**Results for point defects in crystals that contain tantalum: density of states near the Fermi level and change in volume per atom**

This table gives the density of states near the Fermi level and change in volume per atom for 15 point defects in crystals that contain tantalum. The values come from calculations with PBE+D3(BJ), done in GPAW.

| crystal | crystal structure | defect | DOS within 0.4 eV of the Fermi level (states/eV per atom) | change in volume (%) |
|---|---|---|---|---|
| TaSe2 | CdI2 type | 25% P, −2.25% biaxial strain in the (0001) plane | 0.43 | -4.0 |
| TaWSe3S | P3m1 | P-doped, cell of 24 atoms | 0.39 | 0.0 |
| TaS2 | CdI2 type | Br-doped, cell of 27 atoms | 0.34 | 2.7 |
| TaWS4 | P-6m2 | I-doped, cell of 24 atoms | 0.25 | 3.8 |
| TaMoS4 | P-3m1 | Re-doped, cell of 36 atoms | 0.25 | -1.4 |
| TaSnSe4 | P-3m1 | Al-doped, cell of 24 atoms | 0.39 | -2.5 |
| TaMo3Se2S6 | Pm | 16.7% As | 0.37 | 0.4 |
| TaSeS | P3m1 | 6.25% As | 0.65 | -0.3 |
| HfTaTe2Se2 | Pm | S-doped, cell of 24 atoms | 0.45 | -0.6 |
| TaW2MoS8 | Pmm2 | Ga-doped, cell of 24 atoms | 0.24 | 2.1 |
| TaMoSe4 | P-6m2 | Nb-doped, cell of 24 atoms | 0.37 | -0.1 |
| Ta2Se | P4/nmm | Te-doped, cell of 24 atoms | 0.54 | 2.2 |
| TaVS4 | P-6m2 | Nb-doped, cell of 24 atoms | 0.53 | -0.3 |
| TaMoSe3S | P3m1 | 8.33% P | 0.39 | -1.1 |
| TaMoSe2S2 | P3m1 | Nb-doped, cell of 24 atoms | 0.48 | 0.9 |

In this table, the density of states near the Fermi level and the change in volume per atom show no clear relation. The 3 crystals that contain tungsten have a mean density of states near the Fermi level of 0.29 states/eV per atom. For the others, the mean is 0.43 states/eV per atom. At the top of the range in density of states near the Fermi level stands TaSeS with 6.25% As, with 0.65 states/eV per atom. At the bottom stands Ga-doped TaW2MoS8, with 0.24 states/eV per atom.